Longitudinal speed of sound, elastic constant C13 and product of resistivity and mean free path of crystals of space group P-6m2

For 13 crystals of space group P-6m2, the longitudinal speed of sound, elastic constant C13 and product of resistivity and mean free path were computed at the PBEsol level with the unnamed code. The results are collected in the table.

| crystal | longitudinal speed of sound (km/s) | C13 (GPa) | resistivity × mean free path (×10⁻¹⁶ Ω m²) |
|---|---|---|---|
| SrCdSi | 4.265 | 23 | 26.225 |
| Sr2NiCuP2 | 5.352 | 40 | 24.852 |
| In2Ni3Sn | 4.841 | 69 | 12.805 |
| VRuGe | 5.915 | 78 | 8.726 |
| NiAg3 | 4.326 | 85 | 9.059 |
| Ag2AuPd | 3.948 | 108 | 9.626 |
| TiNb2N3 | 8.855 | 126 | 20.159 |
| Ta2AsP | 5.550 | 160 | 56.037 |
| Mo2SiP | 7.412 | 180 | 13.086 |
| Mo2GeC | 7.175 | 181 | 14.210 |
| VWN2 | 7.732 | 189 | 8.066 |
| TaW2CN2 | 6.793 | 206 | 12.259 |
| Ta2MoN3 | 6.929 | 217 | 12.149 |

The longitudinal speed of sound is mostly higher where the elastic constant C13 is higher. Against this trend, the longitudinal speed of sound of TaW2CN2 (6.793 km/s) is lower than that of TiNb2N3 (8.855 km/s), even though the elastic constant C13 of TaW2CN2 (206 GPa) is higher than that of TiNb2N3 (126 GPa). The longitudinal speed of sound ranges from 3.948 km/s for Ag2AuPd to 8.855 km/s for TiNb2N3. A mean longitudinal speed of sound of 7.577 km/s is found for the 4 crystals that contain nitrogen, compared with 5.420 km/s for the remainder.